Calculated values of work function and density of states near the Fermi level for 10 films with (110) faces are collected in the table. The calculations used AM05 in SIESTA 5.4.2. The crystal structures were relaxed beforehand with another method, PBE.

| crystal | crystal structure | film | work function (eV) | DOS within 0.2 eV of the Fermi level (states/eV per atom) |
|---|---|---|---|---|
| NiSiGe(110) | half-Heusler | 4.0 Å | 4.41 | 0.4 |
| LuAu(110) | CsCl type | 5.0 Å | 2.95 | 0.6 |
| TiSnTe4(110) | Imma | 5.7 Å | 4.75 | 0.4 |
| Ta2Nb4C3(110) | C2/m | 9.2 Å | 2.81 | 0.6 |
| SrAg2(110) | Imma | 6.2 Å | 2.78 | 0.4 |
| In2TeSe(110) | P4/mmm | 6.1 Å | 4.51 | 0.4 |
| Zr2CN(110) | P4/mmm | 4.7 Å | 2.47 | 0.3 |
| MnGa(110) | P4/mmm | 5.8 Å | 4.35 | 0.9 |
| HfTiSi2Ge2(110) | F222 | 6.6 Å | 4.48 | 0.5 |
| GePb(110) | zinc blende | 18.2 Å | 4.13 | 0.2 |

No clear link between the work function and the density of states near the Fermi level can be seen here. The density of states near the Fermi level is highest for MnGa(110) (0.9 states/eV per atom) and lowest for GePb(110) (0.2 states/eV per atom).